Crystals that contain nitrogen: calculated entropy at 298 K, c-axis thermal expansion coefficient at 300 K and c-axis phonon-limited electron mobility at 300 K

We calculated the entropy at 298 K, c-axis thermal expansion coefficient at 300 K and c-axis phonon-limited electron mobility at 300 K of 14 crystals that contain nitrogen with PBEsol as implemented in Quantum ESPRESSO 7.5, and the table that follows reports the values obtained. Mobilities combine HSE06 bands (VASP) with GGA electron–phonon couplings (Quantum ESPRESSO).

```
crystal           entropy at 298 K (J/(K·mol of atoms))  c-axis thermal expansion coefficient at 300 K (×10⁻⁶/K)  c-axis phonon-limited electron mobility at 300 K (cm²/(V s))
CdGeN2 (R-3m)                                        22                                                       12                                                        1015.8
AlIn2N3 (P-3m1)                                      20                                                       10                                                        1411.4
NaSbN2 (R-3m)                                        19                                                       18                                                         314.5
ScAlGaN3 (P3m1)                                      16                                                        9                                                         215.2
Sc3AlN4 (I4/mmm)                                     16                                                        5                                                         152.8
GaAlN2 (R-3m)                                        15                                                        9                                                         596.1
Sc2AlN3 (P-3m1)                                      14                                                        8                                                         575.2
AlBAsN (R3m)                                         14                                                        3                                                         437.1
Al2GaN3 (I4/mmm)                                     13                                                        9                                                         260.7
Al2GaN3 (P-3m1)                                      13                                                        8                                                         536.3
B2PN (P-4m2)                                          8                                                        2                                                          70.1
AlBN2 (P-4m2)                                         7                                                        2                                                         434.8
B3PN2 (I-4m2)                                         6                                                        3                                                         578.6
BN (wurtzite)                                         3                                                        2                                                        2895.8
```

The calculated c-axis phonon-limited electron mobility at 300 K reaches its largest value for BN, namely 2895.8 cm²/(V s), and its smallest for B2PN, namely 70.1 cm²/(V s). In the present set, the c-axis thermal expansion coefficient at 300 K varies without any clear dependence on the c-axis phonon-limited electron mobility at 300 K.